Calculated values of the Fermi velocity and density of states near the Fermi level for 12 crystals of space group R-3m are summarized below. The calculations used r2SCAN as implemented in GPAW 26.7.0. The mean atomic mass in the table is not a result of the calculations but follows directly from the formula.

```
crystal  mean Fermi velocity (×10⁵ m/s)  DOS within 0.2 eV of the Fermi level (states/eV per atom)  mean atomic mass (u)
LiIn                              9.821                                                      0.426                    61
TiTaSi2                           4.392                                                      0.557                    71
GaInSb2                           8.950                                                      0.565                   107
TaVSi2                            3.905                                                      0.694                    72
CuAg                             12.895                                                      0.271                    86
AgPt                              8.888                                                      0.388                   151
GaHgSe2                          11.472                                                      0.190                   107
V2SiC                             2.866                                                      0.936                    35
RuMoN2                            4.388                                                      0.728                    56
HfTiGe2                           4.580                                                      0.234                    93
Zn2SbBr                           8.164                                                      0.235                    83
In2AsP                            6.882                                                      0.498                    84
```

Crystals with a higher Fermi velocity tend to have a lower density of states near the Fermi level, although the trend is not strict. LiIn runs against this trend. Its Fermi velocity is higher than that of HfTiGe2 (9.821 ×10⁵ m/s against 4.580 ×10⁵ m/s), yet its density of states near the Fermi level is higher (0.426 states/eV per atom against 0.234 states/eV per atom).

The Fermi velocity ranges from 2.866 ×10⁵ m/s for V2SiC to 12.895 ×10⁵ m/s for CuAg. A mean Fermi velocity of 3.721 ×10⁵ m/s is found for the 3 crystals that contain silicon, compared with 8.449 ×10⁵ m/s for the rest.